Using GPAW 26.7.0, the minimum direct gap, ionisation energy and electron affinity were calculated at the HSE06@PBE level for 10 films with (100) faces, and the values are summarised in the following table. The structures were not relaxed in this step but had already been optimised with PBE.

```json
[
  {"crystal": "AlGaO3(100)", "crystal structure": "–", "film": "12 Å, Al at the surface", "minimum direct gap (eV)": 4.74, "ionisation energy (eV)": 8.2, "electron affinity (eV)": 3.4},
  {"crystal": "Cd3TeSeS(100)", "crystal structure": "Imm2", "film": "8.9 Å", "minimum direct gap (eV)": 1.82, "ionisation energy (eV)": 5.9, "electron affinity (eV)": 4.1},
  {"crystal": "Al2GaAs3(100)", "crystal structure": "–", "film": "8 Å, As at the surface", "minimum direct gap (eV)": 2.21, "ionisation energy (eV)": 5.6, "electron affinity (eV)": 3.8},
  {"crystal": "LiGeBO4(100)", "crystal structure": "I-4", "film": "6.8 Å", "minimum direct gap (eV)": 5.12, "ionisation energy (eV)": 8.5, "electron affinity (eV)": 3.4},
  {"crystal": "MgH2(100)", "crystal structure": "rutile", "film": "13.5 Å", "minimum direct gap (eV)": 4.81, "ionisation energy (eV)": 6.9, "electron affinity (eV)": 2.4},
  {"crystal": "AlGa2P3(100)", "crystal structure": "Imm2", "film": "11.7 Å", "minimum direct gap (eV)": 2.25, "ionisation energy (eV)": 5.9, "electron affinity (eV)": 4.0},
  {"crystal": "TeO3(100)", "crystal structure": "Pnma", "film": "13.2 Å", "minimum direct gap (eV)": 1.75, "ionisation energy (eV)": 10.3, "electron affinity (eV)": 8.7},
  {"crystal": "Na2HgO2(100)", "crystal structure": "I4/mmm", "film": "6.9 Å", "minimum direct gap (eV)": 2.43, "ionisation energy (eV)": 4.5, "electron affinity (eV)": 2.1},
  {"crystal": "Bi2Se3(100)", "crystal structure": "Pnma", "film": "5.8 Å", "minimum direct gap (eV)": 1.79, "ionisation energy (eV)": 5.9, "electron affinity (eV)": 4.3},
  {"crystal": "GeO2(100)", "crystal structure": "rutile", "film": "15.6 Å", "minimum direct gap (eV)": 3.32, "ionisation energy (eV)": 9.6, "electron affinity (eV)": 6.3}
]
```

Of the crystals considered, LiGeBO4(100) has the largest minimum direct gap, at 5.12 eV, whereas TeO3(100), at 1.75 eV, has the smallest. Broadly speaking, the electron affinity and the minimum direct gap move in opposite directions: where the former is larger, the latter is usually smaller. GeO2(100) and Al2GaAs3(100) depart from this pattern: with 6.3 eV against 3.8 eV, GeO2(100) has the larger electron affinity, yet its minimum direct gap of 3.32 eV is larger than the 2.21 eV found for Al2GaAs3(100).